### Computed lattice parameter a, density and band gap across crystals of space group Fm-3m

Here we compare lattice parameter a, density and band gap for 14 crystals of space group Fm-3m. The values come from calculations with revPBE, run in GPAW 26.7.0. The calculations do not give the mean atomic mass. It follows directly from the formula.

<table>
<tr><th>crystal</th><th>a (Å)</th><th>density (g/cm³)</th><th>band gap (eV)</th><th>mean atomic mass (u)</th></tr>
<tr><td>Rb2KFeF6</td><td>9.186</td><td>3.255</td><td>1.8</td><td>37.99</td></tr>
<tr><td>Rb2KGaF6</td><td>9.133</td><td>3.434</td><td>5.8</td><td>39.37</td></tr>
<tr><td>Rb2KCrF6</td><td>9.113</td><td>3.300</td><td>2.4</td><td>37.60</td></tr>
<tr><td>K2NaYF6</td><td>9.055</td><td>2.721</td><td>6.4</td><td>30.41</td></tr>
<tr><td>Ba2TiPbO6</td><td>8.410</td><td>6.987</td><td>1.2</td><td>62.57</td></tr>
<tr><td>Ba2LaPO6</td><td>8.349</td><td>6.170</td><td>4.3</td><td>54.05</td></tr>
<tr><td>Sr2TiPbO6</td><td>8.262</td><td>6.199</td><td>1.6</td><td>52.63</td></tr>
<tr><td>LaPb2PO6</td><td>8.237</td><td>8.086</td><td>2.1</td><td>68.03</td></tr>
<tr><td>SrCaSn2O6</td><td>8.211</td><td>5.533</td><td>1.1</td><td>46.11</td></tr>
<tr><td>BaSrTi2O6</td><td>8.029</td><td>5.347</td><td>1.8</td><td>41.67</td></tr>
<tr><td>TaNb3</td><td>6.646</td><td>10.399</td><td>0.0</td><td>114.92</td></tr>
<tr><td>TaW3</td><td>6.440</td><td>18.213</td><td>0.0</td><td>183.12</td></tr>
<tr><td>AgW3</td><td>6.429</td><td>16.480</td><td>0.0</td><td>164.85</td></tr>
<tr><td>TaNi3</td><td>5.891</td><td>11.598</td><td>0.0</td><td>89.26</td></tr>
</table>

Look at density and band gap side by side. A higher density usually comes with a smaller band gap. Take LaPb2PO6 and SrCaSn2O6. LaPb2PO6 has the higher density, 8.086 g/cm³ against 5.533 g/cm³. But its band gap is larger, 2.1 eV against 1.1 eV. Look also at Ba2LaPO6 and Rb2KFeF6. With 6.170 g/cm³, Ba2LaPO6 has the higher density of the two, while Rb2KFeF6 has 3.255 g/cm³. In band gap, though, Ba2LaPO6 comes out larger, with 4.3 eV against 1.8 eV for Rb2KFeF6. Group the crystals by whether they contain fluorine. There are 4 that do, with a mean band gap of 4.1 eV. The others have a mean of 1.2 eV.

With revPBE, calculated band gaps tend to be smaller than measured values. Not all of these crystals may be possible to make. The calculations do not settle this, and some exist only on paper.